Calculations with MACE-MPA-0 in MACE supply the maximum zone-centre phonon frequency without LO shift, minimum optical phonon frequency and volume per atom of 14 crystals that contain sulfur, which the following table sets side by side.

```
crystal	structure	max. phonon at Γ, no LO shift (cm⁻¹)	min. optical phonon at Γ (cm⁻¹)	volume per atom (Å³)
GeSnS2	P4/mmm	142.8	-134.53	22.7
HgPbTeS	R3m	152.9	10.17	36.1
Ag3SeS2	P4/mmm	181.9	-88.49	18.5
Hg2Sn2TeSeS2	Pmm2	212.5	-67.04	26.9
CdHg2Se2S	Imm2	222.4	24.84	29.4
Sn2Se3S	R-3m	260.1	49.37	26.9
ScGeSbS4	I-4m2	262.9	-161.10	22.3
Ag2Sb2Te3S3	Cm	310.7	-26.38	29.3
Zr2HfSiS8	P-4m2	345.0	-77.66	20.5
ZnGaS2Cl	P2/m	364.5	-154.40	21.6
SrAg4CS	P-6m2	384.9	-141.11	21.6
ZnNiS4	P2_1/c	451.3	86.11	16.4
Sr2OsS2O2	Imm2	600.6	-76.36	19.1
Ba2Ge2SO5	Pmm2	710.4	-232.74	16.2
```

No crystal here has a maximum zone-centre phonon frequency without LO shift above that of Ba2Ge2SO5, 710.4 cm⁻¹, and none falls below that of GeSnS2, 142.8 cm⁻¹. Where the maximum zone-centre phonon frequency without LO shift is higher, the volume per atom tends to be smaller.

The trend does not hold for Ag2Sb2Te3S3 and Ag3SeS2. The maximum zone-centre phonon frequency without LO shift of Ag2Sb2Te3S3 (310.7 cm⁻¹) exceeds that of Ag3SeS2 (181.9 cm⁻¹), while the volume per atom of Ag2Sb2Te3S3 (29.3 Å³) is larger than the 18.5 Å³ of Ag3SeS2. On average, the maximum zone-centre phonon frequency without LO shift comes to 195.9 cm⁻¹ for the 3 crystals that contain mercury and to 365.0 cm⁻¹ for the rest. In this table, a negative phonon frequency stands for an imaginary one. An imaginary frequency tells us that the structure is not stable in this form.